# Single layers: band gap, mean nearest-neighbour distance and density of states near the Fermi level

The table below lists the band gap, mean nearest-neighbour distance and density of states near the Fermi level of 12 single layers. I calculated all values with PBEsol in the unnamed plane-wave code.

| crystal | band gap (eV) | mean nearest-neighbour distance (Å) | DOS within 0.2 eV of the Fermi level (states/eV per atom) |
|---|---|---|---|
| FeCoPBr | 0.0 | 2.18 | 0.640 |
| FeNiPBr | 0.0 | 2.19 | 0.630 |
| MnCrS2Br2 | 0.0 | 2.40 | 0.429 |
| Ti2SeS3 | 0.0 | 2.42 | 0.239 |
| NbW2Se3S3 | 0.0 | 2.44 | 0.404 |
| ZrTiTe2N | 0.0 | 2.47 | 0.374 |
| TiSnSe4 | 0.0 | 2.58 | 0.204 |
| MgGeSe3 | 0.0 | 2.59 | 0.416 |
| ReMoTe4 | 0.0 | 2.68 | 0.357 |
| HfSnTe2SeS | 0.0 | 2.68 | 0.180 |
| In2TeSeS | 0.0 | 2.70 | 0.236 |
| TaSnTe4 | 0.0 | 2.80 | 0.360 |

As a rule of thumb, the density of states near the Fermi level and the mean nearest-neighbour distance pull in opposite directions here: where the density of states near the Fermi level is higher, the mean nearest-neighbour distance tends to be smaller. The tendency does not hold for MgGeSe3 compared with Ti2SeS3. Although the density of states near the Fermi level of MgGeSe3 is higher (0.416 states/eV per atom against 0.239 states/eV per atom), its mean nearest-neighbour distance, 2.59 Å, is larger than the 2.42 Å of Ti2SeS3.

I found another exception in TaSnTe4 and TiSnSe4. Although TaSnTe4 has the higher density of states near the Fermi level of the two, 0.360 states/eV per atom versus 0.204 states/eV per atom, its mean nearest-neighbour distance is larger: 2.80 Å against 2.58 Å for TiSnSe4. The largest mean nearest-neighbour distance in the table belongs to TaSnTe4, at 2.80 Å, and the smallest to FeCoPBr, at 2.18 Å.